Computed density of states near the Fermi level and substitution energy of point defects in crystals that contain tungsten

We calculated density of states near the Fermi level and substitution energy for 12 point defects in crystals that contain tungsten. The method was PBEsol. The program was VASP 6.6.1. The results are listed below.

<table>
<tr><th>crystal</th><th>crystal structure</th><th>defect</th><th>DOS within 0.4 eV of the Fermi level (states/eV per atom)</th><th>substitution energy (eV)</th></tr>
<tr><td>W2MoSi5Ge</td><td>Cm</td><td>In-doped, cell of 36 atoms</td><td>0.17</td><td>1.6</td></tr>
<tr><td>W3Si5Ge</td><td>Cm</td><td>Ga-doped, cell of 27 atoms</td><td>0.18</td><td>0.6</td></tr>
<tr><td>Ta2W2CN3</td><td>P3m1</td><td>P-doped, cell of 32 atoms</td><td>0.23</td><td>1.6</td></tr>
<tr><td>Hf3Al2WC2</td><td>P3m1</td><td>P-doped, cell of 32 atoms</td><td>0.34</td><td>1.0</td></tr>
<tr><td>GaW3</td><td>Pm-3n</td><td>Pb-doped, cell of 32 atoms</td><td>0.41</td><td>3.0</td></tr>
<tr><td>TiPd2WSi4</td><td>P4/mmm</td><td>Cu-doped, cell of 32 atoms</td><td>0.46</td><td>0.9</td></tr>
<tr><td>WN</td><td>WC type</td><td>Mo-doped, cell of 36 atoms</td><td>0.51</td><td>−0.6</td></tr>
<tr><td>WMo2</td><td>CdI2 type</td><td>Ta-doped, cell of 27 atoms</td><td>0.55</td><td>−0.5</td></tr>
<tr><td>ReW6</td><td>C2/m</td><td>Cr-doped, cell of 28 atoms</td><td>0.63</td><td>0.0</td></tr>
<tr><td>AgW4</td><td>I4/mmm</td><td>Au-doped, cell of 25 atoms</td><td>0.81</td><td>−0.8</td></tr>
<tr><td>Co3W</td><td>P6_3/mmc</td><td>Ni-doped, cell of 24 atoms</td><td>0.83</td><td>0.0</td></tr>
<tr><td>Nb3W</td><td>Pmmm</td><td>Re-doped, −0.8% biaxial strain in the (100) plane, cell of 32 atoms</td><td>0.89</td><td>−0.8</td></tr>
</table>

Crystals with a higher density of states near the Fermi level mostly have a lower substitution energy. Pb-doped GaW3 and Ga-doped W3Si5Ge are one exception to this. The density of states near the Fermi level of Pb-doped GaW3 is higher (0.41 states/eV per atom against 0.18 states/eV per atom). Its substitution energy is higher (3.0 eV against 0.6 eV). The mean density of states near the Fermi level is 0.27 states/eV per atom for the 3 crystals that contain silicon. For the remaining crystals it is 0.58 states/eV per atom.

Only neutral defects are included. The reservoir for exchanged atoms is the pure elements.